Crystals of space group Pmm2: density of states near the Fermi level and Fermi velocity

The density of states near the Fermi level and Fermi velocity were calculated for 8 crystals of space group Pmm2. The method is PBE. The program is FLEUR. The geometries used here were relaxed with another method, r2SCAN. Note on the mean atomic mass: it is taken from the formula. It was not calculated.

```
crystal	DOS within 0.2 eV of the Fermi level (states/eV per atom)	mean Fermi velocity (×10⁵ m/s)	mean atomic mass (u)
HfMoSi2	0.4	5.451	82.65
TiMoSi2	0.5	5.135	50.00
WMoN2	0.5	5.394	76.95
TaNbCN	0.5	3.634	74.97
HfWC2	0.7	3.035	96.59
LuYZrTa	1.1	2.411	134.01
ZrMoSi2	0.5	5.121	60.84
TiAl3	0.7	4.449	32.20
```

The largest value of the Fermi velocity is 5.451 ×10⁵ m/s, for HfMoSi2. The smallest is 2.411 ×10⁵ m/s, for LuYZrTa. The density of states near the Fermi level and the Fermi velocity tend to move in opposite directions. A higher density of states near the Fermi level mostly goes with a lower Fermi velocity. Compare TiAl3 and TaNbCN. TiAl3 has a higher density of states near the Fermi level, 0.7 states/eV per atom against 0.5 states/eV per atom. Yet its Fermi velocity is higher, 4.449 ×10⁵ m/s against 3.634 ×10⁵ m/s. Consider TiMoSi2 5.135 ×10⁵ m/s, ZrMoSi2 5.121 ×10⁵ m/s, HfMoSi2 5.451 ×10⁵ m/s. One element goes down a group from each crystal to the next. The Fermi velocity does not change in one direction. The mean Fermi velocity is 5.275 ×10⁵ m/s for the crystals that contain molybdenum. There are 4 of them. The mean for all other crystals is 3.382 ×10⁵ m/s.